The table lists the Fermi velocity and mean nearest-neighbour distance of 8 crystals of space group P3m1, calculated with PBEsol in VASP 6.6.1.

```
crystal   mean Fermi velocity (×10⁵ m/s)  mean nearest-neighbour distance (Å)
In2NiAu                            5.585                               2.6416
PdPtSbP                            5.992                               2.5795
HfNbSi                             4.467                               2.5572
GaAuTeSe                           2.945                               2.5077
NbCrSi                             3.234                               2.4678
CoNi2Pd                            2.425                               2.4595
MnCoRu2                            3.271                               2.4579
FeNiAsBr                           1.926                               2.4306
```

Looking across the table, mean nearest-neighbour distance and Fermi velocity mostly move together, a larger mean nearest-neighbour distance usually meaning a higher Fermi velocity. GaAuTeSe runs against this trend: its mean nearest-neighbour distance is larger than that of MnCoRu2 (2.5077 Å against 2.4579 Å), yet its Fermi velocity, at 2.945 ×10⁵ m/s, is lower than the 3.271 ×10⁵ m/s of MnCoRu2.